### Mean nearest-neighbour distance and density of crystals of space group P3m1 that contain nitrogen

Listed here are 8 crystals of space group P3m1 that contain nitrogen with their mean nearest-neighbour distance and density. The values come from calculations with PBE, run in VASP 6.6.1. Unlike the other columns, the mean atomic mass requires no calculation beyond the formula. With PBE, volumes tend to come out slightly above measured values, and densities slightly below.

```
crystal,mean atomic mass (u),mean nearest-neighbour distance (Å),density (g/cm³)
TaWN2,98.2,1.98,12.97
Hf3Mo3CN5,75.4,2.19,11.34
CrMo7N8,52.2,2.12,8.74
Nb4Mo2C3N3,53.5,2.18,8.32
Ga2BiN3,65.1,2.07,7.51
AlGa3AsN3,44.1,2.01,5.18
YScAl2N4,30.5,1.97,3.76
YAl7N8,24.4,1.93,3.53
```

The density ranges from 3.53 g/cm³ for YAl7N8 to 12.97 g/cm³ for TaWN2. A higher density goes, on the whole, with a higher mean atomic mass. Against the trend, CrMo7N8 combines a higher density than Ga2BiN3 (8.74 g/cm³ versus 7.51 g/cm³) with a lower mean atomic mass (52.2 u versus 65.1 u). Although the atoms of Ga2BiN3 are heavier, it is the less dense of the two because they take up more room: 14.4 Å³ per atom against 9.9 Å³ for CrMo7N8. Density is the mean atomic mass divided by the volume per atom, so the larger volume outweighs the extra mass. Among the 3 crystals that contain aluminium, the density averages 4.16 g/cm³. The remaining crystals average 9.78 g/cm³.